Table of calculated ionisation energy, band gap and electron affinity for films with (11-20) faces that contain sulfur

Listed below are the ionisation energy, band gap and electron affinity of 9 films with (11-20) faces that contain sulfur, as calculated with PBEsol using GPAW. The structures used here were obtained from a previous relaxation with r2SCAN.

| crystal | crystal structure | film | ionisation energy (eV) | band gap (eV) | electron affinity (eV) |
|---|---|---|---|---|---|
| Mg4Se3S(11-20) | P-6m2 | 4.5 Å | 6.08 | 2.6 | 3.442 |
| Hg3TeS2(11-20) | P3m1 | 6.6 Å | 5.34 | 0.8 | 4.489 |
| HgPbS2(11-20) | R3m | 8.2 Å | 5.18 | 1.3 | 3.849 |
| HgGeS(11-20) | P3m1 | 8.9 Å | 5.03 | 0.6 | 4.416 |
| Hg2SeS(11-20) | P3m1 | 8.5 Å | 5.50 | 0.9 | 4.639 |
| ZnHgSeS(11-20) | R3m | 4.0 Å | 5.79 | 2.0 | 3.829 |
| Pb2TeS(11-20) | R-3m | 8.9 Å | 4.70 | 1.1 | 3.589 |
| Zn2BeSe2S(11-20) | P3m1 | 9.5 Å | 5.78 | 2.4 | 3.418 |
| Zn2BeS3(11-20) | P3m1 | 7.3 Å | 6.27 | 3.0 | 3.272 |

Of the crystals listed, Zn2BeS3(11-20) has the highest ionisation energy (6.27 eV) and Pb2TeS(11-20) the lowest ionisation energy (4.70 eV). Where the ionisation energy is higher, the band gap is mostly larger too. An exception to this trend is Hg3TeS2(11-20): its ionisation energy is higher than that of Pb2TeS(11-20) (5.34 eV vs 4.70 eV), yet its band gap is smaller (0.8 eV vs 1.1 eV). Among the crystals in the table, 3 contain zinc. Their mean ionisation energy is 5.95 eV, while that of the others is 5.30 eV.